Crystals that contain sulfur: density, effective electron mass and band gap

VASP 6.6.1 was used with PBE to calculate the density, effective electron mass and band gap of the 18 crystals that contain sulfur tabulated below.

| crystal | density (g/cm³) | electron mass (mₑ) | band gap (eV) |
|---|---|---|---|
| Pb5Te2SeS2 (I4mm) | 7.5 | 1.458 | 0.67 |
| Lu2HgS4 (spinel) | 6.5 | 0.087 | 0.37 |
| HgSO4 (Pmn2_1) | 6.0 | 0.358 | 1.33 |
| Ba2YCu5S6 (C2/m) | 5.0 | 0.572 | 0.91 |
| Zn3HgS4 (Cm) | 5.0 | 0.128 | 1.09 |
| MgHgS2 (R3m) | 4.8 | 0.111 | 0.73 |
| Zn5Te2S3 (I-4m2) | 4.8 | 0.116 | 0.98 |
| Zn5HgS6 (P3m1) | 4.7 | 0.145 | 0.89 |
| Zn5BeTeS5 (P3m1) | 4.2 | 0.176 | 1.05 |
| GaInS3 (C2/m) | 4.1 | 0.121 | 0.60 |
| MgZn3TeS3 (Amm2) | 4.0 | 0.168 | 1.12 |
| AlGaIn6S8 (Amm2) | 4.0 | 0.529 | 0.98 |
| BaSr7Zn4S12 (Pm) | 3.9 | 0.510 | 2.36 |
| CsRbSb4S8 (P1) | 3.7 | 0.799 | 1.41 |
| Rb8SeS3 (Pm-3m) | 2.9 | 0.336 | 1.90 |
| K3SbS4 (R3c) | 2.5 | 0.564 | 2.14 |
| Na2SO (P31m) | 2.2 | 0.490 | 1.06 |
| Na3PS4 (P-42_1c) | 2.2 | 0.648 | 2.28 |

As a rule, though not without exception, a higher density is accompanied by a smaller band gap in this set. One counter-example is HgSO4, whose density of 6.0 g/cm³ is higher than the 4.1 g/cm³ of GaInS3. Even so, its band gap is larger, at 1.33 eV compared with 0.60 eV. Averaged over the 5 entries that contain mercury, the density is 5.4 g/cm³, compared with 3.9 g/cm³ for the rest.